### Crystals that contain nitrogen: density and elastic constant C33

For 11 crystals that contain nitrogen we calculated the density and elastic constant C33 with PBE, using SIESTA 5.4.2, and collected the results in the table below.

```
crystal           density (g/cm³)  C33 (GPa)
MgGeN2 (P3m1)               4.112        256
GaInAsN (R3m)               5.680        157
MgCdNF (P3m1)               4.350         99
MgZnNF (P3m1)               3.557         93
TiN (NiAs type)             5.313        628
MgHgNF (P3m1)               6.426        136
MgGeSbN (P3m1)              4.439         89
MoN (WC type)               8.920        745
Hf2TiCN2 (P-3m1)           10.783        466
ZnGeN2 (R-3m)               6.915        407
TaNbN2 (P-6)               10.815        629
```

Across the table, a higher elastic constant C33 tends to go with a higher density. Compare MgGeN2 with MgHgNF. Although MgGeN2 has the higher elastic constant C33 (256 GPa, against 136 GPa), its density of 4.112 g/cm³ is lower than the 6.426 g/cm³ of MgHgNF. A nearly equal elastic constant C33 does not mean a similar density. TiN has 628 GPa and 5.313 g/cm³, TaNbN2 has 629 GPa and 10.815 g/cm³.